A table of maximum shift of a host atom, density of states near the Fermi level and defect formation energy for hydrogen interstitials in crystals that contain palladium

For this exercise we took 7 hydrogen interstitials in crystals that contain palladium and calculated their maximum shift of a host atom, density of states near the Fermi level and defect formation energy with PBEsol, using VASP. The results are in the table.

```
crystal	crystal structure	defect	max. shift of a host atom (Å)	DOS within 0.4 eV of the Fermi level (states/eV per atom)	defect formation energy (eV)
PdTe2	CdI2 type	H interstitial, cell of 28 atoms	0.350	0.440	0.823
Pd2Si	P-62m	H interstitial, cell of 28 atoms	0.201	0.151	0.562
PdBi	NiAs type	H interstitial, cell of 33 atoms	0.172	0.459	0.521
PdPt3Si4	Pm	H interstitial, cell of 33 atoms	0.172	0.264	1.369
SrPd2Ge2	I4/mmm	H interstitial, cell of 26 atoms	0.101	0.513	0.272
SrPd2	cubic Laves	H interstitial, cell of 25 atoms	0.088	0.450	-0.165
Pd	P6_3/mmc	H interstitial, cell of 37 atoms	0.027	1.711	-0.280
```

Looking down the density of states near the Fermi level column, we found the largest value for the H interstitial in Pd (1.711 states/eV per atom) and the smallest for the H interstitial in Pd2Si (0.151 states/eV per atom). As a rule, a higher defect formation energy went along with a lower density of states near the Fermi level in this table. The rule was a tendency, and it had exceptions. The trend breaks for the H interstitial in PdTe2 and the H interstitial in Pd2Si. Although the defect formation energy of the H interstitial in PdTe2 is higher (0.823 eV, compared with 0.562 eV for the H interstitial in Pd2Si), the density of states near the Fermi level of the H interstitial in PdTe2 is higher (0.440 states/eV per atom, compared with 0.151 states/eV per atom).

Each defect was neutral, and each defect energy was taken relative to the pure elements with which atoms were exchanged.